The table below collects the calculated volume per atom and effective hole mass of 9 crystals that contain oxygen, obtained with PBEsol in VASP.

| crystal | structure | volume per atom (Å³) | hole mass (mₑ) |
|---|---|---|---|
| Mg2GeO4 | P-3m1 | 11.01 | 5.71 |
| Ca3Mn2O7 | Cmcm | 10.96 | 2.22 |
| Rb2KNb3O9 | P3m1 | 13.21 | 1.68 |
| Mg6ZnCdO8 | Cm | 12.37 | 1.14 |
| CaZnO2 | P-6m2 | 13.79 | 1.12 |
| Mg2Zn4GaIn3O12 | Pm | 12.38 | 0.80 |
| LaTaSn2O6 | R-3 | 15.00 | 0.67 |
| CuSbSeO | R3m | 18.07 | 0.44 |
| TiSn3O6 | P4/mmm | 12.64 | 0.37 |

With 18.07 Å³, CuSbSeO has the largest volume per atom in the table, and Ca3Mn2O7 has the smallest, at 10.96 Å³. Crystals with a larger volume per atom mostly have a smaller effective hole mass. For Rb2KNb3O9, the volume per atom of 13.21 Å³ exceeds the 12.38 Å³ of Mg2Zn4GaIn3O12, yet its effective hole mass is larger, 1.68 mₑ against 0.80 mₑ, contrary to the trend. On average, the volume per atom is 11.92 Å³ for the 3 crystals that contain magnesium, against 13.95 Å³ for the rest.